The table lists band gap and mean nearest-neighbour distance for 9 crystals of three elements, calculated with HSE06+D3 in VASP 6.6.1.

| crystal | band gap (eV) | mean nearest-neighbour distance (Å) |
|---|---|---|
| H6C8S (P2_1) | 3.5 | 1.20 |
| H4SeC7 (Pbca) | 3.4 | 1.23 |
| H2C7S6 (P-1) | 2.1 | 1.43 |
| ZrTiS6 (Pm) | 1.4 | 2.27 |
| Sb3As5Se12 (Pm) | 1.0 | 2.48 |
| AlIn3Se4 (P1) | 1.6 | 2.52 |
| P2Te2S (R-3m) | 0.7 | 2.61 |
| Sc2Te2S (R-3m) | 0.6 | 2.78 |
| Sb2TeSe2 (R3m) | 0.6 | 2.89 |

In most cases a larger mean nearest-neighbour distance comes with a smaller band gap. AlIn3Se4 and ZrTiS6 run against this: AlIn3Se4 has the larger mean nearest-neighbour distance (2.52 Å against 2.27 Å), yet its band gap is larger, 1.6 eV against 1.4 eV. The mean band gap is 3.0 eV among the 3 crystals that contain carbon and 1.0 eV among the rest.